**Calculated volume per atom and maximum zone-centre phonon frequency without LO shift of crystals of four elements**

This table covers 11 crystals of four elements. The volume per atom and maximum zone-centre phonon frequency without LO shift shown for each were computed with PET-OMat-S, and the runs were done in UPET 0.3.1.

```
crystal              volume per atom (Å³)  max. phonon at Γ, no LO shift (cm⁻¹)
La3Al2BiO9 (P4/mmm)                  13.4                                801.99
CoAgPdPt (Pmmm)                      15.1                                209.44
Hf2PtWSi4 (Pm)                       16.3                                405.61
ScMnNi2P2 (Pmc2_1)                   12.9                                395.89
In4Sb2AsP (Pmm2)                     32.1                                264.77
Y2MoGeS8 (I-4m2)                     25.3                                490.55
MnFeCo3Pt3 (R-3m)                    13.3                                270.96
AlCoCuRu (P4mm)                      12.4                                306.04
Hf2Si2Ge3C (Fmm2)                    18.9                                707.40
AlGaIn2Sb4 (I-4)                     33.1                                289.49
Al6Co2RhRu3 (Cmmm)                   12.9                                400.86
```

The volume per atom spans from 12.4 Å³ for AlCoCuRu to 33.1 Å³ for AlGaIn2Sb4. In this table there is no clear relation between the maximum zone-centre phonon frequency without LO shift and the volume per atom. Taking only the 4 crystals that contain cobalt, the mean volume per atom is 13.4 Å³. The remaining crystals average 21.7 Å³.